Crystals of space group P-6m2 compared by density, mean nearest-neighbour distance and formation energy

This table gives the density, mean nearest-neighbour distance and formation energy of 8 crystals of space group P-6m2. The figures were calculated, using PBE+D3(BJ) within VASP 6.6.1. Unlike the other columns, the mean atomic mass is fixed by the formula and was not computed.

```json
[
  {"crystal": "BP", "density (g/cm³)": 2.25, "mean nearest-neighbour distance (Å)": 1.85, "formation energy (eV/atom)": 0.02, "mean atomic mass (u)": 20.9},
  {"crystal": "Re2SeS3", "density (g/cm³)": 8.73, "mean nearest-neighbour distance (Å)": 2.42, "formation energy (eV/atom)": -0.31, "mean atomic mass (u)": 91.3},
  {"crystal": "NbMoS4", "density (g/cm³)": 4.89, "mean nearest-neighbour distance (Å)": 2.43, "formation energy (eV/atom)": -1.07, "mean atomic mass (u)": 52.8},
  {"crystal": "VMoSe2S2", "density (g/cm³)": 5.61, "mean nearest-neighbour distance (Å)": 2.44, "formation energy (eV/atom)": -0.84, "mean atomic mass (u)": 61.5},
  {"crystal": "LiGaSe2", "density (g/cm³)": 4.06, "mean nearest-neighbour distance (Å)": 2.44, "formation energy (eV/atom)": -0.37, "mean atomic mass (u)": 58.7},
  {"crystal": "HfW3Se4S4", "density (g/cm³)": 8.33, "mean nearest-neighbour distance (Å)": 2.50, "formation energy (eV/atom)": -0.85, "mean atomic mass (u)": 97.8},
  {"crystal": "NaGaSe2", "density (g/cm³)": 3.88, "mean nearest-neighbour distance (Å)": 2.60, "formation energy (eV/atom)": -0.25, "mean atomic mass (u)": 62.7},
  {"crystal": "VAlTe4", "density (g/cm³)": 6.48, "mean nearest-neighbour distance (Å)": 2.74, "formation energy (eV/atom)": -0.15, "mean atomic mass (u)": 98.1}
]
```

The highest density in the table belongs to Re2SeS3, at 8.73 g/cm³, and the lowest to BP, at 2.25 g/cm³. There is a tendency, rather than a strict rule, for a higher density to accompany a higher mean atomic mass. One case running against this is Re2SeS3, whose density (8.73 g/cm³) exceeds that of VAlTe4 (6.48 g/cm³) while its mean atomic mass (91.3 u) is lower than that of VAlTe4 (98.1 u). Why is VAlTe4 less dense than Re2SeS3 when its atoms are heavier? Because each atom occupies more space, 25.1 Å³ against 17.4 Å³. As density is mean atomic mass over volume per atom, that settles it. The mean density is 6.89 g/cm³ among the 4 crystals that contain sulfur and 4.17 g/cm³ among those that do not.